**Mean nearest-neighbour distance and density for a set of crystals that contain germanium**

For 11 crystals that contain germanium, the mean nearest-neighbour distance and density were calculated with PET-OMat-S, using UPET, and are collected in the table below. Note on the mass column: these values follow from the formulas and are not calculated results.

```
crystal               mean nearest-neighbour distance (Å)  density (g/cm³)  mean atomic mass (u)
FeCoSiGe (P4mm)                                     2.426             7.75                    54
ZrNbGe2O6 (Pmm2)                                    2.019             4.96                    43
Ni8Si5Ge3 (Cm)                                      2.312             6.77                    52
CoGeSnO4 (Pm)                                       1.932             4.27                    45
Pd4SiGe3 (R3)                                       2.579             8.83                    84
Si5Ge11 (P3m1)                                      2.441             4.31                    59
ScMn6Ge2Sn4 (P6/mmm)                                2.624             7.84                    77
NbVW2Si4Ge4 (Pmma)                                  2.638             8.63                    76
ScFeGe (P-62m)                                      2.583             6.00                    58
PdMoGe2 (P2_1)                                      2.562             9.18                    87
Pt2Ge (I4/mmm)                                      2.562            14.99                   154
```

The largest mean nearest-neighbour distance belongs to NbVW2Si4Ge4, at 2.638 Å. The smallest mean nearest-neighbour distance belongs to CoGeSnO4, at 1.932 Å. As a tendency, a larger mean nearest-neighbour distance goes with a higher mean atomic mass. A few crystals may depart from it. The trend does not hold for NbVW2Si4Ge4 and Pt2Ge. Although NbVW2Si4Ge4 has the larger mean nearest-neighbour distance, 2.638 Å compared with 2.562 Å, its mean atomic mass of 76 u is lower than that of Pt2Ge, 154 u. Likewise, the tendency does not hold for ScFeGe and PdMoGe2. ScFeGe has the larger mean nearest-neighbour distance of the two (2.583 Å, while PdMoGe2 has 2.562 Å), and yet its mean atomic mass (58 u) is lower than that of PdMoGe2 (87 u).